# A survey of density, formation energy and volume per atom in crystals of space group P4/mmm

Listed below are 17 crystals of space group P4/mmm together with their density, formation energy and volume per atom, as calculated with PBEsol in VASP. The mean atomic mass is not a result of the calculations. It follows directly from the chemical formula.

```
crystal	density (g/cm³)	formation energy (eV/atom)	volume per atom (Å³)	mean atomic mass (u)
Cs2InBiCl6	3.938	-1.390	33.8	80.2
BaHf2W2S6	8.116	-1.103	19.6	95.9
HfTaNb2N4	11.666	-1.371	10.7	75.2
Ba3Nb2SnO9	6.939	-2.781	13.7	57.4
Mg2ZnPt	7.912	-0.468	16.2	77.3
LaTi2BiO6	7.403	-2.719	12.1	54.0
NaZr2AlO6	4.137	-2.387	13.2	32.8
Nd2HgSnO6	8.186	-1.826	14.3	70.4
Ba2CeWS6	5.280	-1.388	24.9	79.1
Co9Ni2Pt	10.791	-0.004	10.8	70.2
Na2ZnPt	6.663	0.079	19.1	76.6
Mn3NiN	7.743	-0.139	10.2	47.5
Ba2NbAsO6	6.471	-2.555	13.8	53.8
AgBiSe2	8.190	-0.160	24.1	118.7
BaZr2PbS6	4.895	-1.383	24.4	71.9
Sr5Zn4Al	4.268	-0.132	28.3	72.7
ZrHfS4	5.637	-1.319	19.5	66.3
```

On the whole, the mean atomic mass is higher in crystals whose volume per atom is larger, although not in every case. One exception is Ba2NbAsO6: its volume per atom of 13.8 Å³ is larger than that of HfTaNb2N4 (10.7 Å³), but its mean atomic mass, 53.8 u, is lower than the 75.2 u of HfTaNb2N4. If we separate out the 5 crystals that contain oxygen, their mean volume per atom comes to 13.4 Å³, while the rest average 20.1 Å³. Calculations of this kind do not tell us whether all of these crystals can be made, and some of them exist only on paper.